Crystals that contain arsenic: mean nearest-neighbour distance and formation energy

The mean nearest-neighbour distance and formation energy below are computed values. We got them with LDA in Quantum ESPRESSO 7.5, for 9 crystals that contain arsenic. The mean atomic mass is just the formula, worked out. No calculation needed.

| crystal | structure | mean nearest-neighbour distance (Å) | formation energy (eV/atom) | mean atomic mass (u) |
|---|---|---|---|---|
| B2SbAs | R3m | 2.10 | 0.231 | 55 |
| Ga2BAs3 | P3m1 | 2.24 | -0.038 | 63 |
| ZnSiAsP | R3m | 2.26 | -0.177 | 50 |
| Nb4As3C | P3m1 | 2.48 | -0.476 | 76 |
| Al6As5P | P3m1 | 2.42 | -0.486 | 47 |
| Al2GaAsN2 | I-4m2 | 2.02 | -0.691 | 38 |
| SrZn2AsP | P3m1 | 2.56 | -0.694 | 65 |
| ScNiAs | half-Heusler | 2.47 | -1.078 | 60 |
| SrCaAsBr | P4/mmm | 2.99 | -1.667 | 71 |

For the mean nearest-neighbour distance, the two ends are SrCaAsBr at 2.99 Å and Al2GaAsN2 at 2.02 Å. Put the mean nearest-neighbour distance next to the mean atomic mass. Mostly, when one goes up, so does the other. The trend isn't perfect. Compare Al6As5P with B2SbAs. Mean nearest-neighbour distance: 2.42 Å and 2.10 Å. Mean atomic mass: 47 u and 55 u. So Al6As5P has the larger mean nearest-neighbour distance, but its mean atomic mass is lower. Nb4As3C and ScNiAs have nearly equal mean nearest-neighbour distances, 2.48 Å and 2.47 Å. Their mean atomic masses differ clearly, 76 u and 60 u.